# Band gap and bulk modulus of crystals of space group R3m

The following table gathers 12 crystals of space group R3m. For each of them, the band gap and bulk modulus were obtained by calculation with GFN1-xTB in tblite 0.8.0.

| crystal | band gap (eV) | bulk modulus (GPa) |
|---|---|---|
| Si4Ge2SnC3 | 0.00 | 113 |
| Si3Ge3SnC | 0.00 | 91 |
| GeSnC8 | 0.00 | 281 |
| Si6SnC | 0.00 | 98 |
| Si2Ge7Sn | 0.00 | 68 |
| GeSnC12 | 0.00 | 338 |
| Si5SnC4 | 0.00 | 173 |
| Si7Ge3 | 0.42 | 81 |
| TiSi3C4 | 0.68 | 191 |
| GaB4N5 | 0.76 | 291 |
| GaB4P2N3 | 0.79 | 191 |
| WS2 | 1.83 | 62 |

The highest bulk modulus in the table belongs to GeSnC12 (338 GPa), the lowest to WS2 (62 GPa). In this set of crystals, knowing the bulk modulus tells us little about the band gap. The two show no clear connection. Among the 7 crystals that contain silicon, the mean bulk modulus is 116 GPa. The remaining crystals have a mean of 233 GPa.

These calculations do not tell us whether every crystal listed can be made. Some of them have so far existed only on paper.